Computed effective hole mass and effective electron mass of crystals that contain oxygen

This table gives calculated values of the effective hole mass and effective electron mass for 9 crystals that contain oxygen. The calculations used PBEsol and were carried out in VASP.

```
crystal             hole mass (mₑ)  electron mass (mₑ)
MgCdO2 (P-4m2)               0.598                 0.2
PbSbAsO6 (P312)              0.639                 0.4
Ba3SrTaNbO9 (P3m1)           1.661                 0.8
Li7AgO4 (R-3m)               1.988                 1.0
Mg2AlGa3O8 (Cm)              2.083                 0.3
LiCu7O4 (C2/m)               0.446                 2.7
ZrHf2GeO8 (P2/m)             1.875                 0.6
LuGa3O6 (Cm)                 0.993                 0.3
Ta2BiPS4O4 (Cm)              1.571                 0.9
```

No evident connection between the effective electron mass and the effective hole mass can be discerned in these data.